Data set on crystals of four elements, with band gap, formation energy and volume per atom

This entry records band gap, formation energy and volume per atom of 11 crystals of four elements. The values were calculated with PBEsol, using the unnamed code. The mean atomic mass was not calculated but followed from the formula.

| crystal | structure | band gap (eV) | formation energy (eV/atom) | volume per atom (Å³) | mean atomic mass (u) |
|---|---|---|---|---|---|
| TaNbH2O6 | R3 | 2.3 | -2.032 | 8.9 | 37.2 |
| ScAlGa2O6 | C2/m | 1.8 | -2.486 | 10.1 | 30.7 |
| ZrAl2PbO6 | R32 | 2.1 | -2.617 | 10.4 | 44.8 |
| LuScB2O6 | R-3 | 4.5 | -3.104 | 10.5 | 33.8 |
| Li6SiSn2F18 | P3 | 5.5 | -2.875 | 11.0 | 24.0 |
| Mg2ZnCdO4 | P3m1 | 0.8 | -1.921 | 12.9 | 36.3 |
| ZrSnPb2O6 | Pmm2 | 2.7 | -2.001 | 14.1 | 72.0 |
| Ti3WSi2Ge2 | Pmmm | 0.0 | -0.373 | 14.8 | 66.1 |
| Cu3Ag6Pd3Sn4 | Cm | 0.0 | -0.134 | 16.4 | 102.0 |
| Ca2Hf2S3O3 | Fmm2 | 1.6 | -2.558 | 17.4 | 58.1 |
| Ge6Te3SeS2 | Pmmm | 0.0 | -0.100 | 23.0 | 80.1 |

In most pairs of crystals, the one with the larger band gap had the lower formation energy. The comparison of ZrSnPb2O6 with Ca2Hf2S3O3 ran the other way. With 2.7 eV against 1.6 eV, ZrSnPb2O6 had the larger band gap, yet its formation energy of -2.001 eV/atom was higher than the -2.558 eV/atom of Ca2Hf2S3O3.